Band gaps for crystals of space group R-3c: calculated values

For 12 crystals of space group R-3c, the band gaps were calculated with LDA, using GPAW 26.7.0, and are collected in the following table. Before these calculations, the structures were relaxed with PBE. The mean atomic mass in the table was not calculated but follows from the formula of each crystal.

| crystal | band gap (eV) | mean atomic mass (u) |
|---|---|---|
| Al2O3 | 5.81 | 20.39 |
| AlF3 | 7.20 | 20.99 |
| GaBO3 | 3.64 | 25.71 |
| Mn2O3 | 0.00 | 31.57 |
| YCrO3 | 1.21 | 37.78 |
| AlInO3 | 1.77 | 37.96 |
| Al5Mo | 0.00 | 38.48 |
| YGaO3 | 3.58 | 41.33 |
| Fe2S3 | 0.00 | 41.57 |
| In2O3 | 0.83 | 55.53 |
| ZnWO3 | 0.00 | 59.44 |
| AlInSe3 | 0.00 | 75.74 |

Although their mean atomic masses are nearly the same, 41.33 u for YGaO3 and 41.57 u for Fe2S3, the two differ clearly in band gap: 3.58 eV for YGaO3, 0.00 eV for Fe2S3. Where the mean atomic mass is higher, the band gap is mostly smaller. This does not hold for YGaO3 and Mn2O3. The mean atomic mass of YGaO3 is higher (41.33 u against 31.57 u), but its band gap is larger, at 3.58 eV against 0.00 eV. Likewise, In2O3 does not follow the tendency when set beside Al5Mo. At 55.53 u, its mean atomic mass is higher than the 38.48 u of Al5Mo, while its band gap (0.83 eV) is larger than that of Al5Mo (0.00 eV). The band gaps given here were obtained with LDA, which usually gives smaller values than measurement.